We have now completed PET-OMAD-S calculations in UPET for 15 crystals that contain lithium, and the table below gives the resulting Young's modulus, maximum zone-centre phonon frequency without LO shift and transverse speed of sound for each of them.

```
crystal                Young's modulus (GPa)  max. phonon at Γ, no LO shift (cm⁻¹)  transverse speed of sound (km/s)
LiInGe (half-Heusler)                  75.87                                 258.2                              2.45
LiAg7 (Fm-3m)                          97.61                                 294.9                              1.94
Li4Ag2PbBi (R3m)                       40.49                                 309.8                              1.43
CaLiAlAg (F-43m)                       31.24                                 312.2                              1.70
Li2AlPb (P4/mmm)                       47.08                                 342.6                              1.81
Li7Pb2 (Cmmm)                          43.66                                 359.6                              1.96
Li2Ge5 (P4/mbm)                        74.70                                 366.1                              2.30
LiLaGe (P6_3mc)                        75.53                                 376.6                              2.37
LiCu2 (CdI2 type)                      86.37                                 402.1                              2.27
LiGaSe2 (R3m)                          40.15                                 432.4                              1.90
LiGaO2 (R-3m)                         189.50                                 567.3                              3.84
Li2NbBiO6 (R3)                        173.54                                 751.3                              3.37
Li2HfMoO6 (R3)                        169.43                                 857.5                              3.36
Li6CrSiO8 (Pm)                         92.40                                 916.9                              3.81
LiNO3 (R-3c)                           76.32                                1384.5                              3.62
```

The table suggests that a higher maximum zone-centre phonon frequency without LO shift goes, more often than not, with a higher transverse speed of sound. Against this trend, LiGaSe2 combines a higher maximum zone-centre phonon frequency without LO shift than LiInGe (432.4 cm⁻¹ versus 258.2 cm⁻¹) with a transverse speed of sound that is lower (1.90 km/s versus 2.45 km/s).